Mean nearest-neighbour distances of crystals of four elements

Below are mean nearest-neighbour distances of 9 crystals of four elements. None of the values is measured. They were computed in VASP with PBEsol. Mean atomic mass is derived from the formula. It is not an output of the calculations.

```
crystal	mean atomic mass (u)	mean nearest-neighbour distance (Å)
Cs4CuIrC4 (P-3m1)	83.54	2.2102
La2ScAlO6 (P2_1/c)	44.58	2.0282
VFeSb2O6 (R3)	44.63	1.9565
Li2WGeSe6 (R3)	74.42	2.4621
TaIr2MoSi2 (Pmn2_1)	119.58	2.4426
NbIr2RuO8 (Cmmm)	58.87	1.9697
TiNi2RuSi8 (Cmmm)	40.92	2.3580
ScTaSbP (P6_3mc)	94.66	2.5796
CeH3C3O6 (R3m)	21.17	1.2885
```

The mean nearest-neighbour distance spans from 1.2885 Å for CeH3C3O6 to 2.5796 Å for ScTaSbP. The trend is positive. A higher mean atomic mass usually comes with a larger mean nearest-neighbour distance. Compare NbIr2RuO8 with TiNi2RuSi8. The mean atomic mass of NbIr2RuO8 is higher, at 58.87 u against 40.92 u. The mean nearest-neighbour distance of NbIr2RuO8 is smaller, at 1.9697 Å against 2.3580 Å. This breaks the trend.